Calculations with r2SCAN in GPAW provided the ionisation energy and minimum direct gap of 8 sheets that contain tin, which are summarized in the table below. These calculations start from structures that had previously been relaxed with r2SCAN+D3(BJ).

\begin{tabular}{lrrr}
\hline
crystal & form & ionisation energy (eV) & minimum direct gap (eV) \\
\hline
Sn4TeSe4S3 & single layer & 6.263 & 1.053 \\
Pt2SnSe4S2 & single layer & 6.272 & 1.990 \\
GeSnS4 & single layer & 6.058 & 1.932 \\
SnS2 & single layer & 7.108 & 2.230 \\
Sn2Se3S & 2 layers & 6.296 & 1.200 \\
PtSnS4 & single layer & 6.402 & 1.973 \\
Hf2SnS6 & single layer & 6.907 & 2.007 \\
SnSe2 & parallel, Se over Se & 6.311 & 1.385 \\
\hline
\end{tabular}

The ionisation energy and the minimum direct gap tend to rise together: a higher ionisation energy usually comes with a larger minimum direct gap. Not every pair follows the rule. For Sn2Se3S the ionisation energy is 6.296 eV and for GeSnS4 it is 6.058 eV, yet the minimum direct gap of Sn2Se3S (1.200 eV) is smaller than that of GeSnS4 (1.932 eV). The same kind of deviation is seen between SnSe2 and Pt2SnSe4S2. The ionisation energy of SnSe2 is higher than that of Pt2SnSe4S2 (6.311 eV and 6.272 eV), and yet the minimum direct gap of SnSe2 is smaller, at 1.385 eV against 1.990 eV. If the table is split into the 4 crystals that contain selenium and the remainder, the mean ionisation energy is 6.285 eV in the first group and 6.619 eV in the second.